I used SIESTA 5.4.2 with PBEsol to calculate the elastic constant C13, density and transverse speed of sound of the 13 crystals of space group I4/mmm in this table.

| crystal | C13 (GPa) | density (g/cm³) | transverse speed of sound (km/s) |
|---|---|---|---|
| TiAl3 | 48.7 | 3.42 | 5.2 |
| Si | 45.2 | 2.17 | 4.5 |
| WSi2 | 97.8 | 9.90 | 4.5 |
| Sr2SiO4 | 86.4 | 5.30 | 4.1 |
| K2MgH4 | 11.4 | 1.63 | 3.4 |
| K2MgF4 | 30.1 | 2.88 | 3.2 |
| K2CaH4 | 9.8 | 1.52 | 3.1 |
| K2ZnH4 | 13.2 | 2.49 | 2.7 |
| Li4AgCl5 | 21.2 | 2.92 | 2.4 |
| Al3Ag | 54.0 | 4.76 | 2.4 |
| K2CdH4 | 15.1 | 2.89 | 2.4 |
| K2Na3Cl5 | 7.8 | 2.08 | 2.4 |
| La2P | 42.1 | 6.41 | 2.4 |

On the whole, the elastic constant C13 is higher where the density is higher. One pair that does not fit is Li4AgCl5 (density 2.92 g/cm³, elastic constant C13 21.2 GPa) and Si (density 2.17 g/cm³, elastic constant C13 45.2 GPa). The density of Li4AgCl5 is higher, and still its elastic constant C13 is lower. I see the same break in the pattern for La2P compared with TiAl3. La2P has a higher density, 6.41 g/cm³ to 3.42 g/cm³, while its elastic constant C13 (42.1 GPa) is lower than that of TiAl3 (48.7 GPa). WSi2 has the highest elastic constant C13 in the table, 97.8 GPa, and K2Na3Cl5 has the lowest elastic constant C13, 7.8 GPa. Among the entries, 3 crystals contain silicon. Their mean elastic constant C13 is 76.5 GPa, while the others average 25.3 GPa.